**Point defects in crystals that contain scandium: defect formation energy and gap between filled and empty levels**

Using PBEsol in CP2K, the defect formation energy and gap between filled and empty levels were calculated for 16 point defects in crystals that contain scandium, and the results are tabulated below.

<table>
<tr><th>crystal</th><th>crystal structure</th><th>defect</th><th>defect formation energy (eV)</th><th>gap between filled and empty levels (eV)</th></tr>
<tr><td>YScAl4N6</td><td>Cm</td><td>Al vacancy (site 2 of 2), cell of 35 atoms</td><td>9.08</td><td>0.275</td></tr>
<tr><td>Sc2GaInO6</td><td>P-3m1</td><td>O vacancy (next to 3 Ga and 1 Sc), cell of 29 atoms</td><td>3.83</td><td>1.434</td></tr>
<tr><td>ScAl2GaN4</td><td>Pm</td><td>N vacancy (next to 1 Al, 1 Ga and 2 Sc), cell of 31 atoms</td><td>3.54</td><td>0.208</td></tr>
<tr><td>ScNbGe2O8</td><td>I-4</td><td>O vacancy (site 2 of 2), cell of 23 atoms</td><td>3.28</td><td>1.939</td></tr>
<tr><td>LaScO3</td><td>Pnma</td><td>La-on-Sc antisite, cell of 40 atoms</td><td>3.18</td><td>3.928</td></tr>
<tr><td>YScNb2O8</td><td>P2</td><td>Nb interstitial, cell of 25 atoms</td><td>3.08</td><td>0.000</td></tr>
<tr><td>ScGaInN3</td><td>P3m1</td><td>N interstitial, cell of 25 atoms</td><td>3.04</td><td>0.000</td></tr>
<tr><td>Sc2InN3</td><td>P-3m1</td><td>N vacancy (next to 3 In and 3 Sc), cell of 23 atoms</td><td>2.42</td><td>0.000</td></tr>
<tr><td>YSc2In2N5</td><td>Cm</td><td>N vacancy (next to 3 In and 3 Sc), cell of 29 atoms</td><td>2.37</td><td>0.000</td></tr>
<tr><td>ScInN2</td><td>R-3m</td><td>H interstitial, −2% biaxial strain in the (0001) plane, cell of 29 atoms</td><td>2.15</td><td>0.000</td></tr>
<tr><td>Sc2GeTe3Se</td><td>Imm2</td><td>Te vacancy (site 1 of 3), cell of 34 atoms</td><td>2.01</td><td>0.302</td></tr>
<tr><td>Sc4Te3Se3</td><td>C2</td><td>Te vacancy (site 1 of 2), cell of 29 atoms</td><td>2.00</td><td>0.055</td></tr>
<tr><td>Sc2BiClO4</td><td>P4/mmm</td><td>Li interstitial, cell of 33 atoms</td><td>0.00</td><td>0.000</td></tr>
<tr><td>ScAl2GaO6</td><td>R3</td><td>Al-on-Ga antisite, cell of 40 atoms</td><td>−2.86</td><td>4.449</td></tr>
<tr><td>ScAlGaInO6</td><td>R3</td><td>Al-on-Ga antisite, cell of 40 atoms</td><td>−2.87</td><td>3.067</td></tr>
<tr><td>ScGa2InO6</td><td>R3</td><td>Sc-on-In antisite, cell of 40 atoms</td><td>−5.19</td><td>3.043</td></tr>
</table>

Sorting by gap between filled and empty levels does not bring the defect formation energy into any clear order. Splitting the table, the 8 crystals that contain oxygen give a mean gap between filled and empty levels of 2.232 eV, and the rest give 0.105 eV. Defect energies are for neutral defects, with atoms exchanged with the pure elements.